We calculate formation energy and volume per atom for 8 crystals of space group R-3m with PET-OMat-S, using UPET, and list them below. The atomic mass column needs no calculation. Each value derives from the formula.

```
crystal   mean atomic mass (u)  formation energy (eV/atom)  volume per atom (Å³)
Ti2HC                    27.19                      -0.724                  9.99
Sc2Al3Fe                 37.78                      -0.463                 16.91
GeSnN2                   54.84                       0.490                 12.63
Y2AlAg5                  93.02                      -0.282                 20.41
Cd2TeS                   96.12                      -0.353                 24.76
HgSbS2                   96.62                      -0.077                 23.87
Ag3Au                   130.15                      -0.027                 17.84
Lu2BiP                  147.47                      -1.107                 25.25
```

As a rule, where the mean atomic mass is higher, the volume per atom is larger too. Compare Ag3Au with Cd2TeS: the mean atomic mass of Ag3Au is higher at 130.15 u (against 96.12 u), but its volume per atom of 17.84 Å³ is smaller than the 24.76 Å³ of Cd2TeS. Of all entries, Ti2HC shows the smallest volume per atom, 9.99 Å³, and Lu2BiP the largest volume per atom, 25.25 Å³.